For 8 point defects in crystals that contain zinc, change in volume per atom, maximum gap near the Fermi level and distance to the site's neighbours were computed with r2SCAN, using the unnamed code, and are collected below.

| crystal | crystal structure | defect | change in volume (%) | max. gap near the Fermi level (eV) | mean distance to neighbours (Å) |
|---|---|---|---|---|---|
| Zn2GaNO2 | Cmc2_1 | Ge-doped, cell of 36 atoms | 0.765 | 1.5 | 1.8342 |
| ZnCdO2 | Pmn2_1 | 25% In | −0.093 | 0.4 | 2.1208 |
| Cu2ZnSnS4 | I-4 | Hf-doped, cell of 40 atoms | 2.371 | 0.4 | 2.4068 |
| ZnSnP2 | I-42d | Pb-doped, cell of 40 atoms | 0.543 | 1.1 | 2.6029 |
| ZnTe | zinc blende | 6.25% Cl | −0.123 | 1.6 | 2.6497 |
| ZnCdTe2 | R3m | 25% Al | −0.251 | 1.2 | 2.7128 |
| Zn3CdTe2SeS | Cm | Cl-doped, cell of 32 atoms | 2.380 | 1.3 | 2.7748 |
| Mg2ZnCd2HgTe6 | C2 | Bi-doped, cell of 36 atoms | 2.205 | 1.1 | 3.0491 |

The change in volume per atom of Hf-doped Cu2ZnSnS4 is 2.371 %, close to the 2.380 % of Cl-doped Zn3CdTe2SeS, yet the maximum gap near the Fermi level is 0.4 eV for one and 1.3 eV for the other. Knowing the change in volume per atom of a crystal here says little about its maximum gap near the Fermi level. The 4 crystals that contain tellurium have a mean maximum gap near the Fermi level of 1.3 eV, against 0.9 eV for the rest.